### Calculated effective electron mass and volume per atom across crystals of space group Cm

For 10 crystals of space group Cm, the effective electron mass and volume per atom listed here were calculated with AM05, using SIESTA.

```
crystal,electron mass (mₑ),volume per atom (Å³)
Ca4IBr7,0.800,34.2
HfSi2GeO8,0.555,10.6
Sr4IBr7,0.334,39.5
Mg4IBr7,0.283,28.1
Sc2AlGa3N6,0.236,12.3
MgCd4HgS6,0.137,25.0
Mg3Zn3Te2Se4,0.133,26.5
Ga8SbAsP6,0.098,21.9
MgCd4HgSe6,0.071,28.6
AlGa3SbAs3,0.036,24.7
```

In this table the volume per atom and the effective electron mass show no clear relation.